**Minimum optical phonon frequency, band gap and maximum zone-centre phonon frequency without LO shift across crystals that contain nitrogen**

The rows hold 13 crystals that contain nitrogen. Their minimum optical phonon frequency, band gap and maximum zone-centre phonon frequency without LO shift are calculated values, obtained with optB88-vdW in SIESTA.

```
crystal,structure,min. optical phonon at Γ (cm⁻¹),band gap (eV),"max. phonon at Γ, no LO shift (cm⁻¹)"
SrCN2,R-3m,213.58,3.157,1983.8
CdCN2,R-3m,203.24,2.180,1975.3
BN,P-6m2,54.74,4.287,1375.0
BN,Fmm2,713.19,3.236,1366.5
B2PN,P-4m2,414.82,0.744,908.5
InBN2,P-6m2,-500.90,0.000,884.8
YScAlN3,P3m1,142.50,0.421,653.9
ZrN,NiAs type,171.64,0.000,622.8
HfNCl,R-3m,105.11,2.087,618.5
MoN,NiAs type,147.44,0.000,607.6
TaNbN2,P-6m2,175.92,0.000,604.2
ZnSnN2,R-3m,64.89,0.289,532.1
HfGeN2,P4/mmm,-81.91,0.000,400.7
```

Compare ZrN (maximum zone-centre phonon frequency without LO shift 622.8 cm⁻¹, band gap 0.000 eV) with HfNCl (maximum zone-centre phonon frequency without LO shift 618.5 cm⁻¹, band gap 2.087 eV). The maximum zone-centre phonon frequency without LO shift is nearly equal, the band gap is not. Sort the rows by maximum zone-centre phonon frequency without LO shift, and the band gap mostly rises along with it. One exception is InBN2. Its maximum zone-centre phonon frequency without LO shift is higher than that of HfNCl, 884.8 cm⁻¹ against 618.5 cm⁻¹. Yet its band gap is smaller, 0.000 eV against 2.087 eV. Read negative frequencies as imaginary ones. Any imaginary mode shows that this form of the structure is not stable.